# Calculated lattice parameter a and density of crystals with the fcc structure

Here are 13 crystals with the fcc structure with their lattice parameter a and density. Every value comes from a PBEsol+D3(BJ)+ATM calculation run in GPAW.

```
crystal  a (Å)  density (g/cm³)
Ni        3.45              9.5
Cu        3.54              9.5
Zn        3.78              8.0
Ir        3.81             23.2
Pd        3.84             12.4
Pt        3.89             22.0
Al        3.97              2.9
Ti        3.99              5.0
Ag        4.01             11.1
Hf        4.38             14.1
Sb        4.63              8.1
Pb        4.85             12.1
Sr        5.81              3.0
```

Sorting the crystals by lattice parameter a does not bring any clear order to their densities. Sr has the largest lattice parameter a in the table, at 5.81 Å, and Ni the smallest, at 3.45 Å.